The ionisation energy, minimum direct gap and electron affinity in this table come from HSE06@PBE calculations in GPAW 26.7.0 and cover 9 films that contain gallium. Before these calculations, the structures had been relaxed with PBEsol.

```
crystal          crystal structure    film  ionisation energy (eV)  minimum direct gap (eV)  electron affinity (eV)
NbGaO4(100)                  I-4m2   3.8 Å                    9.12                     5.90                     3.5
Al2GaN3(100)                Cmc2_1  14.1 Å                    6.79                     4.08                     2.7
GaN(110)               zinc blende  14.6 Å                    6.65                     2.83                     3.8
AlGa2InS6(010)                  Cm   3.7 Å                    6.39                     2.47                     3.9
Ga4InAs2P3(010)                 Cm   4.0 Å                    5.78                     2.54                     3.4
GaP(110)               zinc blende  21.1 Å                    5.73                     2.38                     4.0
Al2GaAs3(11-20)               P3m1  10.0 Å                    5.60                     1.70                     4.2
Ga5SbAs4(010)                   Cm   6.1 Å                    5.25                     1.16                     4.5
AlGaInAs3(110)              C222_1  11.0 Å                    4.79                     0.75                     4.1
```

Of all entries, NbGaO4(100) has the largest minimum direct gap, at 5.90 eV, and AlGaInAs3(110) has the smallest, at 0.75 eV. I see a general tendency for a larger minimum direct gap to go with a higher ionisation energy. One case against the trend: for Ga4InAs2P3(010) the minimum direct gap is 2.54 eV and the ionisation energy is 5.78 eV, for AlGa2InS6(010) the minimum direct gap is 2.47 eV and the ionisation energy is 6.39 eV. The larger minimum direct gap here comes with the lower ionisation energy.